The table lists the band gap, effective electron mass and effective hole mass of 15 crystals of space group I-4, calculated with GLLB-SC in GPAW. The crystal structures come from an earlier relaxation with PBEsol.

| crystal | band gap (eV) | electron mass (mₑ) | hole mass (mₑ) |
|---|---|---|---|
| CdGePbTe4 | 0.570 | 0.48 | 0.552 |
| AlInCu2Se4 | 1.366 | 0.11 | 0.282 |
| Cd5Te4Se | 1.399 | 0.09 | 0.206 |
| AlGaCu2Se4 | 1.680 | 0.12 | 0.307 |
| Al2HgTe4 | 1.909 | 0.29 | 0.287 |
| TiSnS4 | 1.964 | 0.65 | 0.882 |
| CdHgSnS4 | 2.087 | 0.19 | 0.409 |
| CdGePbSe4 | 2.263 | 0.79 | 0.738 |
| GeSnSe4 | 2.289 | 0.25 | 0.438 |
| MgCdGe2P4 | 2.353 | 0.25 | 0.317 |
| HfGe5N8 | 2.721 | 0.24 | 1.149 |
| ZrTiS4 | 2.841 | 1.18 | 2.077 |
| Al2CdTe4 | 2.858 | 0.32 | 0.338 |
| Si4PbC5 | 3.241 | 0.36 | 0.535 |
| Mg5Te4Se | 4.490 | 0.21 | 0.552 |

Crystals with a larger effective hole mass mostly have a larger effective electron mass as well. Compare HfGe5N8 and Si4PbC5. The effective hole mass of HfGe5N8 is larger, 1.149 mₑ against 0.535 mₑ, yet its effective electron mass of 0.24 mₑ is smaller than the 0.36 mₑ of Si4PbC5. The pair of Mg5Te4Se and Al2CdTe4 likewise runs against the trend. Although Mg5Te4Se has a larger effective hole mass (0.552 mₑ, against 0.338 mₑ), its effective electron mass is smaller, at 0.21 mₑ compared with 0.32 mₑ for Al2CdTe4.